**Calculated density of states near the Fermi level and mean nearest-neighbour distance of films with (111) faces**

For 10 films with (111) faces, the density of states near the Fermi level and mean nearest-neighbour distance were obtained from PBE calculations carried out with Quantum ESPRESSO 7.5, and the results are collected in the following table.

```
crystal	crystal structure	film	DOS within 0.2 eV of the Fermi level (states/eV per atom)	mean nearest-neighbour distance (Å)
La3In(111)	–	9 Å, In at the surface	1.39	3.443
Ir(111)	fcc	8.9 Å	1.05	2.700
Mo(111)	–	13 Å, Mo at the surface	0.84	2.618
NbIr3(111)	–	9 Å, Ir at the surface	0.82	2.666
W(111)	bcc	12.9 Å	0.62	2.646
CoSi2(111)	–	12 Å, Si at the surface	0.53	2.302
Co2CuSi3(111)	–	12 Å, Cu at the surface	0.45	2.289
Ni2Ir4P3(111)	–	10 Å, Ni at the surface	0.41	2.365
LiCd(111)	Fd-3m	11.6 Å	0.40	2.839
Ag(111)	fcc	7.2 Å	0.31	2.923
```

The extremes of the density of states near the Fermi level in this set are La3In(111), at 1.39 states/eV per atom, and Ag(111), at 0.31 states/eV per atom, the former being the highest and the latter the lowest. No clear relation between the density of states near the Fermi level and the mean nearest-neighbour distance appears in this table.